We calculated ionisation energy, electron affinity and band gap for 7 films that contain mercury. The method was WC. The program was SIESTA. The results are listed below. Before these calculations, all structures had been relaxed with PBEsol.

```json
[
  {"crystal": "CdHgTeS(11-20)", "crystal structure": "P3m1", "film": "8.7 Å", "ionisation energy (eV)": 5.30, "electron affinity (eV)": 3.862, "band gap (eV)": 1.4},
  {"crystal": "ZrHgS3(11-20)", "crystal structure": "R-3c", "film": "9.9 Å", "ionisation energy (eV)": 6.06, "electron affinity (eV)": 5.006, "band gap (eV)": 1.1},
  {"crystal": "ZnHg3Te2Se2(010)", "crystal structure": "Cm", "film": "8.7 Å", "ionisation energy (eV)": 5.13, "electron affinity (eV)": 4.044, "band gap (eV)": 1.1},
  {"crystal": "HgSe(110)", "crystal structure": "zinc blende", "film": "6.6 Å", "ionisation energy (eV)": 5.32, "electron affinity (eV)": 4.345, "band gap (eV)": 1.0},
  {"crystal": "ZnCdHgTe3(010)", "crystal structure": "Imm2", "film": "6.7 Å", "ionisation energy (eV)": 5.08, "electron affinity (eV)": 3.594, "band gap (eV)": 1.5},
  {"crystal": "Hg5SeS4(100)", "crystal structure": "I-4m2", "film": "8.4 Å", "ionisation energy (eV)": 5.53, "electron affinity (eV)": 4.604, "band gap (eV)": 0.9},
  {"crystal": "HgS(110)", "crystal structure": "zinc blende", "film": "12.5 Å", "ionisation energy (eV)": 5.33, "electron affinity (eV)": 4.685, "band gap (eV)": 0.6}
]
```

The ionisation energy ranges from 5.08 eV for ZnCdHgTe3(010) to 6.06 eV for ZrHgS3(11-20). Where the ionisation energy is higher, the electron affinity is usually larger too. CdHgTeS(11-20) and ZnHg3Te2Se2(010) are one exception to this. The ionisation energy of CdHgTeS(11-20) is higher (5.30 eV against 5.13 eV). Its electron affinity is smaller (3.862 eV against 4.044 eV). The 3 crystals that contain tellurium have a mean ionisation energy of 5.17 eV. The others have a mean of 5.56 eV.